Each of the 11 crystals that contain lutetium in the table was calculated with PBEsol in VASP 6.6.1, and the columns give the resulting elastic constant C12, Poisson's ratio, density of states near the Fermi level and elastic constant C44.

```json
[
  {"crystal": "LuTiN2", "structure": "P4/mmm", "C12 (GPa)": 148.68, "Poisson's ratio": 0.1990, "DOS within 0.2 eV of the Fermi level (states/eV per atom)": 0.30, "C44 (GPa)": 165.72},
  {"crystal": "LuRu2Si2", "structure": "I4/mmm", "C12 (GPa)": 124.07, "Poisson's ratio": 0.3022, "DOS within 0.2 eV of the Fermi level (states/eV per atom)": 0.51, "C44 (GPa)": 69.05},
  {"crystal": "LuPd2Si2", "structure": "I4/mmm", "C12 (GPa)": 89.14, "Poisson's ratio": 0.3418, "DOS within 0.2 eV of the Fermi level (states/eV per atom)": 0.50, "C44 (GPa)": 65.60},
  {"crystal": "LuInCu2", "structure": "Heusler", "C12 (GPa)": 84.64, "Poisson's ratio": 0.3062, "DOS within 0.2 eV of the Fermi level (states/eV per atom)": 0.33, "C44 (GPa)": 62.97},
  {"crystal": "LuCuO3", "structure": "cubic perovskite", "C12 (GPa)": 117.15, "Poisson's ratio": 0.3191, "DOS within 0.2 eV of the Fermi level (states/eV per atom)": 0.20, "C44 (GPa)": 62.07},
  {"crystal": "LuYZnOs", "structure": "F-43m", "C12 (GPa)": 92.56, "Poisson's ratio": 0.3272, "DOS within 0.2 eV of the Fermi level (states/eV per atom)": 0.54, "C44 (GPa)": 56.22},
  {"crystal": "LuCd", "structure": "CsCl type", "C12 (GPa)": 60.22, "Poisson's ratio": 0.3008, "DOS within 0.2 eV of the Fermi level (states/eV per atom)": 0.79, "C44 (GPa)": 54.42},
  {"crystal": "LuAu2", "structure": "I4/mmm", "C12 (GPa)": 113.80, "Poisson's ratio": 0.3269, "DOS within 0.2 eV of the Fermi level (states/eV per atom)": 0.32, "C44 (GPa)": 50.70},
  {"crystal": "LuMg3", "structure": "Cu3Au type", "C12 (GPa)": 41.64, "Poisson's ratio": 0.3351, "DOS within 0.2 eV of the Fermi level (states/eV per atom)": 0.79, "C44 (GPa)": 41.74},
  {"crystal": "LuCdSn", "structure": "half-Heusler", "C12 (GPa)": 50.87, "Poisson's ratio": 0.4265, "DOS within 0.2 eV of the Fermi level (states/eV per atom)": 0.62, "C44 (GPa)": 8.57},
  {"crystal": "LuHgSn", "structure": "half-Heusler", "C12 (GPa)": 61.74, "Poisson's ratio": 0.4835, "DOS within 0.2 eV of the Fermi level (states/eV per atom)": 0.60, "C44 (GPa)": 1.50}
]
```

Most crystals with a higher elastic constant C12 show a lower density of states near the Fermi level, although the pattern is not strict. LuRu2Si2 has a higher elastic constant C12 than LuInCu2 (124.07 GPa against 84.64 GPa), yet its density of states near the Fermi level is higher: 0.51 states/eV per atom against 0.33 states/eV per atom.